The table reports band gap, electron affinity and mean nearest-neighbour distance for 7 films with (100) faces that contain carbon. These values were not measured but calculated, with r2SCAN in VASP.

```
crystal         crystal structure    film  band gap (eV)  electron affinity (eV)  mean nearest-neighbour distance (Å)
Si4SnC(100)                  Imm2   3.6 Å           1.17                   3.945                                 2.08
Si2GeSnC2(100)              I-4m2   3.5 Å           0.48                   3.599                                 1.95
CsCSN(100)                   Pnma  12.3 Å           4.87                   0.919                                 1.79
SiC(100)                     Pmma   9.0 Å           0.33                   4.092                                 1.77
LiC(100)                     Immm   9.1 Å           3.73                   2.515                                 1.71
Li2CN2(100)                I4/mmm   7.3 Å           4.09                   1.017                                 1.54
CO2(100)                 P4_12_12   4.0 Å           5.35                   3.037                                 1.24
```

Values of the electron affinity range from 0.919 eV for CsCSN(100) to 4.092 eV for SiC(100). Across the table, a larger electron affinity mostly coincides with a smaller band gap. Counter to the trend, CO2(100) shows a band gap of 5.35 eV, which is larger than the 4.09 eV found for Li2CN2(100), even though CO2(100) has the larger electron affinity (3.037 eV against 1.017 eV). The 3 crystals that contain silicon have a mean electron affinity of 3.879 eV, compared with 1.872 eV for the remaining crystals.